Calculated density and volume per atom of crystals of space group Fm-3m that contain arsenic

This table gives calculated density and volume per atom for 15 crystals of space group Fm-3m that contain arsenic. The method is PBE, and the program is VASP. Mean atomic masses are given by the formula of each crystal and are not results of the calculations.

| crystal | density (g/cm³) | mean atomic mass (u) | volume per atom (Å³) |
|---|---|---|---|
| Sc7As | 3.6 | 49 | 22.67 |
| BaAs7 | 6.1 | 83 | 22.37 |
| InAs3 | 6.8 | 85 | 20.83 |
| TiNbAs6 | 4.1 | 74 | 30.15 |
| CaMg2As6 | 4.2 | 60 | 23.72 |
| As3F | 6.1 | 61 | 16.49 |
| LiGe6As8 | 4.0 | 69 | 28.57 |
| AsSe3 | 6.4 | 78 | 20.19 |
| Co3As | 8.9 | 63 | 11.77 |
| CsAs3 | 5.6 | 89 | 26.49 |
| ZrAs3 | 6.7 | 79 | 19.44 |
| Sc3As | 4.3 | 52 | 20.10 |
| SiAs3 | 5.8 | 63 | 18.07 |
| AuAs3 | 9.2 | 105 | 19.04 |
| Au3As | 14.9 | 166 | 18.51 |

TiNbAs6 has the largest volume per atom in the table, 30.15 Å³, and Co3As has the smallest, at 11.77 Å³. The density and the volume per atom tend to move in opposite directions: a higher density usually comes with a smaller volume per atom. InAs3 and SiAs3 go against the tendency. With 6.8 g/cm³ against 5.8 g/cm³, the density of InAs3 is higher, while its volume per atom, 20.83 Å³, is larger than that of SiAs3, 18.07 Å³. Mean atomic mass: 85 u for InAs3, 63 u for SiAs3. This explains why InAs3 is denser than SiAs3 even with the larger volume per atom, because density is mass per atom divided by volume per atom. Another exception: BaAs7 has a higher density than Sc3As (6.1 g/cm³ against 4.3 g/cm³), yet its volume per atom is larger, 22.37 Å³ compared with 20.10 Å³. Why is BaAs7 the denser crystal despite its larger volume per atom? Its atoms are heavier on average, 83 u compared with 52 u for Sc3As. Since density is mean atomic mass divided by volume per atom, this accounts for the difference.